# On the volume per atom and density of crystals that contain oxygen

The table below lists the volume per atom and density of 16 crystals that contain oxygen, which I calculated with MACE-MPA-0+D3(BJ) in MACE. The column with the mean atomic mass needs no calculation, since the formula already fixes it.

| crystal | structure | volume per atom (Å³) | density (g/cm³) | mean atomic mass (u) |
|---|---|---|---|---|
| HfO2 | Pbca | 11.6 | 10.070 | 70.2 |
| Zr3Hf3SN6O2 | Cm | 12.6 | 8.380 | 63.8 |
| KHf2BiO6 | Amm2 | 14.2 | 8.173 | 70.1 |
| BaTiSnPbO6 | I-4 | 13.2 | 7.612 | 60.7 |
| Zn2CdO3 | P3m1 | 13.5 | 5.969 | 48.5 |
| La2YScO6 | P3m1 | 14.1 | 5.960 | 50.8 |
| Sn5O6 | P2_1/c | 17.7 | 5.877 | 62.7 |
| Zr3GeO8 | P-4m2 | 11.2 | 5.841 | 39.5 |
| LaYNb2O8 | C2 | 13.3 | 5.645 | 45.1 |
| MgGaInO4 | Imma | 11.7 | 5.518 | 39.0 |
| Na2TaNbO6 | C2 | 13.6 | 5.067 | 41.6 |
| Mg4HfTiO8 | P222_1 | 11.3 | 4.743 | 32.3 |
| LiInO2 | P4_12_12 | 13.6 | 4.699 | 38.4 |
| Al2SnO5 | Pnma | 11.8 | 4.428 | 31.6 |
| LiAlO2 | I4_1/amd | 7.8 | 3.499 | 16.5 |
| SiO2 | Imma | 18.7 | 1.782 | 20.0 |

The density ranges from 1.782 g/cm³ for SiO2 up to 10.070 g/cm³ for HfO2. On the whole, crystals with a higher density also have a higher mean atomic mass, though the rule is not strict. Not every pair fits. For Zn2CdO3 and Sn5O6 the density is 5.969 g/cm³ and 5.877 g/cm³, the mean atomic mass 48.5 u and 62.7 u, so Zn2CdO3 has the lower mean atomic mass in spite of its higher density. The density follows from two numbers, the mean atomic mass in u and the volume per atom in Å³. Their ratio times 1.6605 is the density in g/cm³. The mean density is 7.841 g/cm³ for the 4 crystals that contain hafnium and 5.158 g/cm³ for all others. For Sn5O6 and Zr3GeO8 the density is nearly the same, 5.877 g/cm³ and 5.841 g/cm³, whereas the mean atomic mass is clearly different, 62.7 u and 39.5 u.